## Effective electron mass and formation energy across crystals that contain tin

Table below has 10 crystals that contain tin. Columns: effective electron mass and formation energy. All values calculated with PBE in SIESTA.

| crystal | electron mass (mₑ) | formation energy (eV/atom) |
|---|---|---|
| Hf6SiSnO16 (C2/m) | 0.52 | -3.08 |
| Ca4SnPbO8 (P2/m) | 0.42 | -2.37 |
| SrSnO3 (I4/mcm) | 0.28 | -2.29 |
| La2HgSnO6 (R-3) | 0.46 | -2.23 |
| Li4SnO4 (I4/m) | 0.54 | -1.74 |
| BaSnS2 (R-3m) | 0.28 | -1.33 |
| Cs2GeSnI6 (P4/m) | 0.12 | -1.16 |
| ZnCdSnO3 (Pmm2) | 0.41 | -1.15 |
| SiGeSn4N8 (Pm) | 0.15 | 0.08 |
| Ge2SnN4 (R3m) | 0.09 | 0.11 |

Where the formation energy is higher, the effective electron mass is mostly smaller. Li4SnO4 and Ca4SnPbO8 go against this. Formation energy: -1.74 eV/atom for Li4SnO4, -2.37 eV/atom for Ca4SnPbO8. Effective electron mass: 0.54 mₑ for Li4SnO4, 0.42 mₑ for Ca4SnPbO8. So Li4SnO4 has the higher formation energy but the larger effective electron mass.